Below are 13 crystals that contain indium with their formation energy and density, as calculated using CP2K with PBE+D4.

| crystal | structure | formation energy (eV/atom) | density (g/cm³) |
|---|---|---|---|
| Al3Ga2InAs6 | Cm | -0.327 | 4.6 |
| AlGaInAs3 | P3m1 | -0.276 | 4.9 |
| In2SiO5 | Pnma | -1.986 | 5.1 |
| In6Sb3AsP2 | Pmm2 | -0.088 | 5.3 |
| In6As5P | Pm | -0.180 | 5.3 |
| GaInSbAs | Pm | -0.125 | 5.5 |
| In3SbAs2 | Cm | -0.106 | 5.5 |
| In3SbAs2 | I-4m2 | -0.108 | 5.5 |
| In2SbAs | P1 | -0.105 | 5.5 |
| In2SbAs | Cm | -0.106 | 5.5 |
| GaIn6As5N2 | R3m | 0.015 | 5.7 |
| Ga5In2Sb5N2 | Cm | -0.017 | 6.5 |
| InN | rock salt | 0.127 | 8.3 |

At the top of the density range sits InN with 8.3 g/cm³. At the bottom is Al3Ga2InAs6 with 4.6 g/cm³. Formation energy and density tend to rise together here, with some exceptions.

Against the tendency, In6Sb3AsP2 shows a higher formation energy than GaInSbAs (-0.088 eV/atom vs. -0.125 eV/atom), while its density is lower (5.3 g/cm³ vs. 5.5 g/cm³). Averaged over the 3 crystals that contain nitrogen, the density is 6.8 g/cm³, against 5.3 g/cm³ for the rest.